## Calculated formation energy and mean nearest-neighbour distance of crystals of space group R-3m that contain ruthenium

The table below lists the formation energy and mean nearest-neighbour distance of 18 crystals of space group R-3m that contain ruthenium, calculated at the r2SCAN level with VASP.

| crystal | formation energy (eV/atom) | mean nearest-neighbour distance (Å) |
|---|---|---|
| PdRu | 0.24 | 2.71 |
| V2Ir3Ru3 | −0.35 | 2.68 |
| TiNbAl2Ru4 | −0.81 | 2.62 |
| Cu4Ru | 0.13 | 2.53 |
| Ru2SiGe | −0.42 | 2.52 |
| Ru5Si4Ge | −0.55 | 2.51 |
| Al4CuRu | −0.29 | 2.50 |
| NiRuGe4 | −0.08 | 2.47 |
| Al4NiRu | −0.40 | 2.46 |
| NiRuSi4 | −0.33 | 2.35 |
| CoRuSi4 | −0.34 | 2.30 |
| Co3Ru2Si10 | −0.35 | 2.29 |
| Co3RuSi8 | −0.38 | 2.29 |
| ZrRuN2 | −0.95 | 2.20 |
| Ru2BC | 0.47 | 2.16 |
| Ru2N | 0.49 | 2.13 |
| Li3PdRu3O8 | −1.29 | 2.06 |
| TiRuBi2O6 | −1.64 | 2.05 |

The highest formation energy in the table is found for Ru2N, at 0.49 eV/atom, and the lowest for TiRuBi2O6, at −1.64 eV/atom. In this set of crystals, knowing the formation energy gives little indication of the mean nearest-neighbour distance.